This table holds mean nearest-neighbour distance, formation energy and density of 15 crystals of space group Pmn2_1. None of it is measured. I calculated everything with PBE in VASP. The mean atomic mass column comes straight from the formula. PBE usually gives volumes slightly larger than measured, and so densities slightly too low.

| crystal | mean nearest-neighbour distance (Å) | mean atomic mass (u) | formation energy (eV/atom) | density (g/cm³) |
|---|---|---|---|---|
| HfGeO4 | 1.9604 | 52.5 | −2.529 | 7.772 |
| CoCu2AuP2 | 2.2885 | 74.2 | −0.045 | 8.574 |
| CoNiGe2 | 2.3426 | 65.7 | −0.272 | 8.097 |
| NiRuSi2 | 2.3534 | 54.0 | −0.589 | 6.894 |
| NiMoSi2 | 2.3843 | 52.7 | −0.321 | 6.819 |
| NiIrGe2 | 2.4302 | 99.0 | −0.340 | 10.948 |
| Ta2NbCrP4 | 2.4594 | 78.8 | −0.793 | 8.637 |
| AlNi2Sb | 2.4819 | 66.5 | −0.324 | 7.393 |
| ZrIrSi2 | 2.5539 | 84.9 | −0.723 | 9.008 |
| ZrPtSi2 | 2.5943 | 85.6 | −0.713 | 8.925 |
| Cd2SeS | 2.5975 | 84.0 | −0.624 | 5.000 |
| NiCuPdSn | 2.6839 | 86.8 | −0.215 | 9.826 |
| NiCuAuSn | 2.6984 | 109.5 | −0.065 | 11.687 |
| MgMnTe2 | 2.7603 | 83.6 | −0.480 | 4.175 |
| Sr2LiInSb2 | 3.0733 | 90.1 | −0.736 | 4.824 |

The mean nearest-neighbour distance is largest for Sr2LiInSb2, with 3.0733 Å, and smallest for HfGeO4, with 1.9604 Å. The mean atomic mass and the mean nearest-neighbour distance tend to rise together in this table. NiIrGe2 and MgMnTe2 go against this. NiIrGe2 has the higher mean atomic mass (99.0 u against 83.6 u), yet its mean nearest-neighbour distance is smaller: 2.4302 Å against 2.7603 Å.